**Mean nearest-neighbour distance and surface energy of films with (111) faces that contain silver**

Here you find calculated mean nearest-neighbour distance and surface energy for 7 films with (111) faces that contain silver. The method is PET-MAD-S 1.6, and the program is UPET.

```
crystal     crystal structure    film  mean nearest-neighbour distance (Å)  surface energy (J/m²)
Ag2O(111)               Pn-3m  11.1 Å                                2.057                  0.664
AgPt3(111)         Cu3Au type   4.5 Å                                2.718                  1.468
Al3Ag(111)         Cu3Au type  14.1 Å                                2.813                  0.850
ZnAg3(111)         Cu3Au type   9.2 Å                                2.823                  0.889
Ag(111)                   fcc  16.8 Å                                2.903                  0.918
Ag3Au(111)         Cu3Au type   7.0 Å                                2.904                  0.944
InAg3(111)         Cu3Au type   4.8 Å                                2.960                  0.708
```

The mean nearest-neighbour distance is largest for InAg3(111) (2.960 Å) and smallest for Ag2O(111) (2.057 Å). We find no clear link between surface energy and mean nearest-neighbour distance in this data.